### Table of maximum zone-centre phonon frequency without LO shift and longitudinal speed of sound across crystals of space group Pmmn

For 9 crystals of space group Pmmn we calculated the maximum zone-centre phonon frequency without LO shift and longitudinal speed of sound with PET-OMAD-S, using UPET 0.3.1. The results are collected in the table below.

| crystal | max. phonon at Γ, no LO shift (cm⁻¹) | longitudinal speed of sound (km/s) |
|---|---|---|
| YScN2 | 587.56 | 8.2 |
| ZrTiC2 | 680.09 | 8.6 |
| ZrHfN2 | 638.61 | 6.4 |
| CuIr | 226.08 | 4.8 |
| AlNi | 381.51 | 6.3 |
| MgCdO2 | 495.04 | 6.1 |
| HfTiN2 | 580.21 | 6.8 |
| ScInN2 | 564.18 | 7.0 |
| Ag2PdSn | 180.13 | 3.9 |

Sorting by maximum zone-centre phonon frequency without LO shift and by longitudinal speed of sound gives broadly similar orders, since crystals with a higher maximum zone-centre phonon frequency without LO shift tend to have a higher longitudinal speed of sound. When ZrHfN2 and ScInN2 are compared, the tendency is reversed: ZrHfN2 has the higher maximum zone-centre phonon frequency without LO shift, 638.61 cm⁻¹ against 564.18 cm⁻¹, yet its longitudinal speed of sound is lower, 6.4 km/s against 7.0 km/s. Of the crystals listed, ZrTiC2 has the highest longitudinal speed of sound (8.6 km/s) and Ag2PdSn has the lowest longitudinal speed of sound (3.9 km/s).